This table collects calculated outward shift of the neighbours, defect formation energy and density of states near the Fermi level for 9 point defects in crystals that contain niobium. The method throughout is PBE, and the program is the unnamed code.

```
crystal   crystal structure                                                                 defect  mean outward shift of neighbours (Å)  defect formation energy (eV)  DOS within 0.4 eV of the Fermi level (states/eV per atom)
Nb2W                  P-3m1    W vacancy, +1% biaxial strain in the (0001) plane, cell of 26 atoms                                -0.045                           3.8                                                       1.01
NbMo                   Cmmm                                    Nb-on-Mo antisite, cell of 32 atoms                                 0.026                           0.2                                                       0.73
NbWMo2                 Cmm2                            Mo vacancy (14-fold site), cell of 35 atoms                                -0.012                           3.6                                                       0.65
ScNbB2               Pmn2_1                                           Nb vacancy, cell of 31 atoms                                 0.023                           4.3                                                       0.58
NbWSeS3                   –                                     W vacancy, sheet, cell of 35 atoms                                 0.052                           5.2                                                       0.48
NbReSi                P-62m                             Si vacancy (6-fold site), cell of 26 atoms                                -0.087                           1.5                                                       0.41
NbAl10Mo                R-3            Mo-on-Al antisite (next to 9 Al and 3 Nb), cell of 48 atoms                                -0.019                           0.3                                                       0.28
Hf3NbC4                R-3m                      Nb-on-Hf antisite (site 1 of 2), cell of 32 atoms                                -0.030                           0.7                                                       0.24
ScNbC2                 R-3m  C vacancy, −0.5% biaxial strain in the (0001) plane, cell of 27 atoms                                 0.095                           0.4                                                       0.24
```

Sorting the table by the outward shift of the neighbours leaves the density of states near the Fermi level without any clear pattern. Among these crystals the outward shift of the neighbours is largest for the C vacancy in ScNbC2 and smallest for the Si vacancy in NbReSi, with values of 0.095 Å and -0.087 Å. Defect energies in this table are for neutral defects, with atoms exchanged with the pure elements.